VASP 6.6.1 calculations with PBEsol gave the electron affinity, band gap and ionisation energy of the 13 films that contain oxygen in the table.

| crystal | crystal structure | film | electron affinity (eV) | band gap (eV) | ionisation energy (eV) |
|---|---|---|---|---|---|
| MgVO3(110) | Cmcm | 18.6 Å | 3.46 | 0.427 | 3.887 |
| Gd2O3(11-20) | P-3m1 | 7.4 Å | 1.72 | 2.343 | 4.065 |
| LuYO3(11-20) | P6_3/mmc | 7.3 Å | 1.84 | 2.625 | 4.462 |
| AlInCO(11-20) | P3m1 | 6.9 Å | 4.76 | 0.173 | 4.930 |
| Zn3Se2O(10-10) | – | 10 Å, O at the surface | 4.48 | 0.961 | 5.444 |
| MgZn2O3(001) | Immm | 18.0 Å | 4.84 | 0.948 | 5.791 |
| ScGaO3(001) | Pnma | 7.5 Å | 3.72 | 2.875 | 6.592 |
| ScIn3O6(0001) | – | 10 Å, Sc at the surface | 4.74 | 2.025 | 6.763 |
| HfMoO5(100) | Pmn2_1 | 3.8 Å | 4.34 | 2.462 | 6.807 |
| SiGeO4(100) | Pmn2_1 | 8.3 Å | 5.82 | 1.076 | 6.897 |
| Al2Si2O7(001) | – | 9 Å, Al at the surface | 2.21 | 4.750 | 6.964 |
| HfTiO4(110) | I4_1/amd | 7.1 Å | 4.51 | 3.046 | 7.552 |
| GeO2(0001) | P3_221 | 11.4 Å | 4.81 | 3.515 | 8.321 |

- Al2Si2O7(001) has the largest band gap in the table (4.750 eV), and AlInCO(11-20) has the smallest band gap (0.173 eV).
- Crystals with a larger band gap tend to have a higher ionisation energy.
- An exception: Gd2O3(11-20) has a larger band gap than MgZn2O3(001) (2.343 eV against 0.948 eV), yet its ionisation energy is lower (4.065 eV against 5.791 eV).